## Table of lattice parameter a, density and minimum direct gap for crystals of space group P-3m1 that contain bismuth

This table contains calculated lattice parameter a, density and minimum direct gap for 8 crystals of space group P-3m1 that contain bismuth. Method: PBEsol. Code: Quantum ESPRESSO. Mean atomic mass: computed from the formula, independent of the calculations.

```
crystal      a (Å)  mean atomic mass (u)  density (g/cm³)  minimum direct gap (eV)
ScAl2BiO6   3.3293                 40.39              5.9                      2.4
ScAu2BiO4   3.4050                 88.98              9.5                      1.7
Bi2O3       3.8488                 93.19             10.2                      1.5
Bi2SO2      3.9449                 96.40              8.8                      2.0
CaMg2Bi2    4.7350                101.33              5.7                      0.5
NaLi2LaBi2  4.7838                 98.96              6.5                      0.8
SrMg2Bi2    4.7952                110.84              5.9                      0.5
BaMg2Bi2    4.8617                120.78              6.0                      0.5
```

No crystal in the table exceeds BaMg2Bi2 in lattice parameter a (4.8617 Å), and none falls below ScAl2BiO6 (3.3293 Å). A higher mean atomic mass mostly goes with a larger lattice parameter a in these crystals. The trend does not hold for CaMg2Bi2 relative to NaLi2LaBi2: mean atomic mass 101.33 u against 98.96 u, lattice parameter a 4.7350 Å against 4.7838 Å. The crystal with the higher mean atomic mass thus has the smaller lattice parameter a.